A table of distance to the site's neighbours and change in volume per atom for point defects in crystals that contain bismuth

Using VASP with r2SCAN+D4, I calculated the distance to the site's neighbours and change in volume per atom of 7 point defects in crystals that contain bismuth, and these are the values.

| crystal | crystal structure | defect | mean distance to neighbours (Å) | change in volume (%) |
|---|---|---|---|---|
| BiSbTe2Se | R3m | 25% As | 2.9890 | -2.219 |
| Bi2Sb2Te5Se | Cm | S-doped, cell of 30 atoms | 2.7498 | -1.275 |
| Bi3Se4 | R-3m | 6.25% S | 3.0209 | -0.484 |
| Li3Bi | Fm-3m | Te-doped, cell of 32 atoms | 2.9136 | 0.507 |
| Bi2Te2Se | P2/m | 12.5% I | 3.3571 | 1.498 |
| Bi2Se3 | R-3m | 16.7% Cl | 3.1715 | 1.754 |
| Ba2Ag2BiP | P-6m2 | 25% Cs | 3.9441 | 5.330 |

Broadly, the change in volume per atom rises with the distance to the site's neighbours across the table, though not in every case. BiSbTe2Se with 25% As and S-doped Bi2Sb2Te5Se go against this. BiSbTe2Se with 25% As has the larger distance to the site's neighbours of the two (2.9890 Å against 2.7498 Å), but its change in volume per atom of -2.219 % is smaller than the -1.275 % of S-doped Bi2Sb2Te5Se. Of all entries, Ba2Ag2BiP with 25% Cs shows the largest distance to the site's neighbours, at 3.9441 Å, while the smallest distance to the site's neighbours belongs to S-doped Bi2Sb2Te5Se, at 2.7498 Å.